## Results for point defects in crystals that contain lanthanum: change in volume per atom and distance to the site's neighbours

This table contains change in volume per atom and distance to the site's neighbours of 9 point defects in crystals that contain lanthanum, computed at the PBEsol level with Quantum ESPRESSO 7.5.

```
crystal	crystal structure	defect	change in volume (%)	mean distance to neighbours (Å)
SrLaGaO4	I4mm	Pb-doped, cell of 35 atoms	6.3	2.2631
LaB2C2	P4/mbm	12.5% P	5.4	1.8623
LaRu3Si2	P6/mmm	25% Sb	4.7	2.5785
RbLaGe2O6	P4/mmm	16.7% N	2.1	1.9291
Ba2LaCu3O7	Pmmm	14.3% N	1.2	1.9120
LaTi2O6	I-42m	Sr-doped, cell of 36 atoms	0.5	2.7846
LaFeNi4	P-6m2	12.5% Co	0.0	2.4227
LaSn3	Cu3Au type	Sb-doped, cell of 32 atoms	0.0	3.3558
La2MnCoSi2	P-4m2	Y-doped, cell of 24 atoms	-1.3	2.9528
```

The distance to the site's neighbours is largest for Sb-doped LaSn3 and smallest for LaB2C2 with 12.5% P, with values of 3.3558 Å and 1.8623 Å respectively. Where the distance to the site's neighbours is larger, the change in volume per atom is usually smaller. An exception is seen for Pb-doped SrLaGaO4 and Ba2LaCu3O7 with 14.3% N: Pb-doped SrLaGaO4 has the larger distance to the site's neighbours of the two (2.2631 Å against 1.9120 Å), yet its change in volume per atom is larger (6.3 % against 1.2 %).